We ran AM05 calculations in Quantum ESPRESSO 7.5 on 9 crystals that contain indium, and what you see in the table are the resulting band gaps. One thing to keep in mind: the structures were relaxed beforehand with a different method, PBEsol. The mean atomic mass isn't something we calculated. It follows directly from the formula. So a word of caution: whether every crystal here can be made is not something these calculations show, and a few are known only on paper.

| crystal | mean atomic mass (u) | band gap (eV) |
|---|---|---|
| Al2GaInN4 (P2/m) | 37 | 1.36 |
| AlGaInN3 (Imm2) | 42 | 1.17 |
| Sc2InN3 (I4/mmm) | 41 | 0.45 |
| GaInAsP (Cm) | 73 | 0.35 |
| InAgAsCl (R3m) | 83 | 0.23 |
| InAgO (Cmme) | 80 | 0.00 |
| In3SbAsP (Cm) | 95 | 0.00 |
| In2Ni3Ag3 (Pm) | 91 | 0.00 |
| InTe (Pnnm) | 121 | 0.00 |

The 3 crystals that contain nitrogen have a mean band gap of 0.99 eV, and the rest have one of 0.10 eV. If you sort by mean atomic mass, the band gap mostly goes down, so a higher mean atomic mass tends to come with a smaller band gap. Against the trend, AlGaInN3 has a higher mean atomic mass than Sc2InN3, 42 u against 41 u, and a band gap that is larger, 1.17 eV against 0.45 eV.